# Calculated band gaps for crystals that contain oxygen

For 8 crystals that contain oxygen we computed the band gaps with G0W0@PBE in VASP, and the results are collected in the table. Before these calculations, the structures had already been relaxed with PBEsol. The mean atomic mass is included for reference and is simply worked out from the formula of each crystal.

| crystal | mean atomic mass (u) | band gap (eV) |
|---|---|---|
| Cu3AuO2 (R-3m) | 69.9 | 0.850 |
| Ba2TaAlO6 (Fm-3m) | 57.9 | 5.271 |
| Li2WPbO6 (P4/m) | 50.1 | 0.580 |
| BaTi2SnO6 (Amm2) | 44.8 | 2.978 |
| ZrO2 (I4_1/amd) | 41.1 | 5.649 |
| YAlO3 (R-3c) | 32.8 | 7.154 |
| SO3 (R-3c) | 20.0 | 3.249 |
| Si3CO8 (C2) | 18.7 | 8.926 |

The band gap spans the range from 0.580 eV for Li2WPbO6 to 8.926 eV for Si3CO8. Crystals with a larger band gap tend to have a lower mean atomic mass, though this is not a strict rule. The tendency does not hold for Ba2TaAlO6 and BaTi2SnO6. The band gap of Ba2TaAlO6 is larger, 5.271 eV compared with 2.978 eV, but its mean atomic mass, 57.9 u, is higher than that of BaTi2SnO6, 44.8 u.